### Results for crystals that contain strontium: formation energy and band gap

This table contains formation energy and band gap of 11 crystals that contain strontium, computed at the r2SCAN+D4 level with the unnamed code.

| crystal | structure | formation energy (eV/atom) | band gap (eV) |
|---|---|---|---|
| Sr3SiO | Pnma | -1.5009 | 0.55 |
| SrSi2 | P4_332 | -0.4259 | 0.00 |
| SrBi2O6 | P-31m | -1.5392 | 1.80 |
| Sr3Al2O6 | I4/mmm | -3.2140 | 2.67 |
| Sr2As | I4/mmm | -1.0430 | 0.00 |
| BaSrO4 | Cmmm | -2.1012 | 3.07 |
| Ba2Sr2P2O | I4/mmm | -1.8112 | 0.92 |
| Sr2NF | Fd-3m | -2.1092 | 1.77 |
| SrZn2O3 | Immm | -2.1005 | 1.90 |
| BaSrCu2S2F2 | P4mm | -2.3259 | 2.02 |
| SrCd2O3 | Immm | -1.7923 | 0.54 |

A similar formation energy, -2.1012 eV/atom for BaSrO4 and -2.1092 eV/atom for Sr2NF, is accompanied by a clearly different band gap: 3.07 eV and 1.77 eV respectively. In general, the band gap is smaller where the formation energy is higher. Not all crystals follow this pattern. For SrBi2O6, the formation energy is -1.5392 eV/atom and thus higher than the -1.8112 eV/atom of Ba2Sr2P2O, while the band gap of SrBi2O6 (1.80 eV) is larger than that of Ba2Sr2P2O (0.92 eV).